# Band gap, lattice parameter a and formation energy of crystals of space group I-4 that contain phosphorus

Each row of the table is one of 8 crystals of space group I-4 that contain phosphorus, and the columns give the band gap, lattice parameter a and formation energy. These values were obtained by calculation with LDA in GPAW.

\begin{tabular}{lrrr}
\hline
crystal & band gap (eV) & a (Å) & formation energy (eV/atom) \\
\hline
BPO4 & 7.39 & 4.3064 & -2.6142 \\
AlPO4 & 5.71 & 4.9623 & -2.8837 \\
MgCdGe2P4 & 1.33 & 5.6771 & -0.2063 \\
MgCdSi2P4 & 1.31 & 5.6178 & -0.3258 \\
Zn2SiGeP4 & 0.97 & 5.3406 & -0.2765 \\
Mg2SiPbP4 & 0.86 & 5.7659 & -0.2664 \\
Ga4SbAsP2 & 0.72 & 5.6391 & -0.2844 \\
In4Sb2AsP & 0.00 & 6.1757 & -0.1444 \\
\hline
\end{tabular}

- Sort the rows by lattice parameter a and the formation energy mostly climbs along with it, so a larger lattice parameter a usually means a higher formation energy.
- Not every pair follows this rule. AlPO4 has a larger lattice parameter a than BPO4 (4.9623 Å against 4.3064 Å), yet its formation energy is lower: -2.8837 eV/atom against -2.6142 eV/atom.
- For lattice parameter a, the table runs from 4.3064 Å for BPO4 up to 6.1757 Å for In4Sb2AsP.